### Table of mean nearest-neighbour distance and density of states near the Fermi level, single layers that contain sulfur

The table gives mean nearest-neighbour distance and density of states near the Fermi level of 17 single layers that contain sulfur. These are calculated values, obtained with GFN1-xTB in tblite 0.8.0.

```
crystal      mean nearest-neighbour distance (Å)  DOS within 0.2 eV of the Fermi level (states/eV per atom)
TiMoS4                                     2.407                                                      0.616
Nb2WMoSe2S6                                2.428                                                      0.855
NbWMo2Se3S5                                2.455                                                      0.586
ZrWSe2S2                                   2.470                                                      0.962
Ti2Se3S                                    2.398                                                      0.413
Pt2WS6                                     2.399                                                      0.869
ZrTiWS6                                    2.421                                                      1.480
TaMo3S8                                    2.447                                                      0.626
Nb3TeS5                                    2.465                                                      1.534
NbW3S8                                     2.412                                                      0.505
TiWSeS3                                    2.399                                                      0.484
TiSeS                                      2.397                                                      0.301
NbW3SeS7                                   2.421                                                      0.543
TiWSe2S2                                   2.418                                                      0.394
Nb2WMoS8                                   2.425                                                      0.740
ZrNbWS6                                    2.440                                                      0.606
Nb3Se2S4                                   2.462                                                      1.508
```

In most cases, a larger mean nearest-neighbour distance goes with a higher density of states near the Fermi level. The trend fails for NbWMo2Se3S5 and Pt2WS6. Of the two, NbWMo2Se3S5 has the larger mean nearest-neighbour distance, at 2.455 Å against 2.399 Å. Yet its density of states near the Fermi level of 0.586 states/eV per atom is lower than the 0.869 states/eV per atom of Pt2WS6. The density of states near the Fermi level of Nb3TeS5 is the highest in the set (1.534 states/eV per atom). The density of states near the Fermi level of TiSeS is the lowest (0.301 states/eV per atom). Pt2WS6 (2.399 Å) and TiSeS (2.397 Å) are close in mean nearest-neighbour distance. Their density of states near the Fermi level values, 0.869 states/eV per atom and 0.301 states/eV per atom, are well apart.